### Calculated density and volume per atom of crystals of space group C2/m

Using UPET at the PET-OMat-S level, we calculated the density and volume per atom of 17 crystals of space group C2/m. The table summarizes the results. Mean atomic masses follow from the composition and are not outputs of the calculations.

| crystal | density (g/cm³) | volume per atom (Å³) | mean atomic mass (u) |
|---|---|---|---|
| TaW6 | 18.6 | 16.407 | 183 |
| ReMo4 | 12.1 | 15.630 | 114 |
| Ta2VC3 | 11.7 | 10.593 | 75 |
| Al5CoNi2Pt2 | 8.9 | 13.142 | 70 |
| CoGe | 8.2 | 13.394 | 66 |
| Nb2CN | 7.8 | 11.290 | 53 |
| Al5Co2Rh3 | 7.3 | 12.821 | 56 |
| Al13Os4 | 7.0 | 15.563 | 65 |
| V3Cr2N5 | 6.2 | 8.763 | 33 |
| CoMo2S4 | 5.9 | 15.271 | 54 |
| ScAlInN3 | 5.8 | 11.011 | 38 |
| Na2LiBi3S6 | 5.1 | 23.590 | 73 |
| YSc2N3 | 4.8 | 12.607 | 37 |
| Na2CoSiO4 | 4.1 | 9.899 | 25 |
| Sc3BN4 | 4.0 | 10.397 | 25 |
| KSb2 | 3.9 | 40.245 | 94 |
| VO2 | 3.8 | 12.015 | 28 |

In most cases, the mean atomic mass is higher where the volume per atom is larger. Compared with Ta2VC3, CoMo2S4 has a larger volume per atom, 15.271 Å³ against 10.593 Å³, and nevertheless a lower mean atomic mass, 54 u against 75 u. The volume per atom spans from 8.763 Å³ for V3Cr2N5 to 40.245 Å³ for KSb2.